We use MACE 0.3.16 to calculate, with MACE-MPA-0, the density and mean nearest-neighbour distance of 15 crystals that contain arsenic. The table collects the results. We obtain the mean atomic mass from the formula alone, not from the calculations.

| crystal | mean atomic mass (u) | density (g/cm³) | mean nearest-neighbour distance (Å) |
|---|---|---|---|
| MoAs2 (I4/mmm) | 81.93 | 8.48 | 2.74 |
| Al8Sb3As3P2 (P3m1) | 54.24 | 3.62 | 2.49 |
| Na3AsS4 (P-42_1c) | 34.02 | 2.49 | 2.46 |
| Al2GaInSb3As (Pm) | 84.84 | 4.76 | 2.62 |
| Li2TaAsO6 (P4/m) | 36.57 | 5.71 | 1.98 |
| Li2PbAsN (P4/mmm) | 62.00 | 6.32 | 2.31 |
| Sr2VAsO6 (P4/mmm) | 39.71 | 5.41 | 2.12 |
| Al6Sb2As3P (Cm) | 55.10 | 3.71 | 2.46 |
| Ga6AsP5 (Pmm2) | 54.01 | 4.21 | 2.39 |
| CoAs3 (Im-3) | 70.92 | 6.64 | 2.35 |
| MgAs2O6 (C2/m) | 30.02 | 3.85 | 1.75 |
| RuAsP (Pmn2_1) | 68.99 | 7.25 | 2.36 |
| AlGaIn3As5 (Cm) | 81.58 | 4.99 | 2.55 |
| InPd5As (P4/mmm) | 103.12 | 10.27 | 2.62 |
| AlGaInAs3 (Cc) | 72.72 | 4.75 | 2.51 |

The mean nearest-neighbour distance ranges from 1.75 Å for MgAs2O6 to 2.74 Å for MoAs2. Crystals with a higher mean atomic mass mostly have a larger mean nearest-neighbour distance as well. The tendency fails for Li2PbAsN against Na3AsS4: the mean atomic mass of Li2PbAsN is higher (62.00 u versus 34.02 u), and still its mean nearest-neighbour distance is smaller (2.31 Å versus 2.46 Å). Another exception appears when we compare CoAs3 with Al8Sb3As3P2. Although CoAs3 shows the higher mean atomic mass (70.92 u against 54.24 u for Al8Sb3As3P2), its mean nearest-neighbour distance is smaller, with 2.35 Å against 2.49 Å.